The table lists density and lattice parameter a for 17 crystals with the bcc structure. I calculated every value with CHGNet 0.3.0, running the chgnet package.

```
crystal  density (g/cm³)  a (Å)
Mo                 10.02  3.169
La                  6.15  4.217
As                  6.47  3.375
Zr                  6.59  3.581
Na                  1.02  4.210
Ta                 16.36  3.324
Sb                  7.37  3.800
Bi                 10.76  4.011
Ru                 11.75  3.057
Pt                 20.23  3.176
Co                  8.88  2.803
Ti                  4.55  3.270
Sn                  7.09  3.816
Ni                  9.02  2.785
Sr                  2.69  4.762
K                   0.90  5.237
Nb                  8.35  3.330
```

- The largest lattice parameter a belongs to K (5.237 Å), while Ni has the smallest (2.785 Å).
- On the whole, the density falls as the lattice parameter a rises in this table.
- Compare Bi with Ti. The lattice parameter a of Bi is larger (4.011 Å against 3.270 Å), and still its density of 10.76 g/cm³ is higher than that of Ti, which is 4.55 g/cm³.
- For Ta and Ti, a similar lattice parameter a (3.324 Å, 3.270 Å) goes with a clearly different density (16.36 g/cm³, 4.55 g/cm³).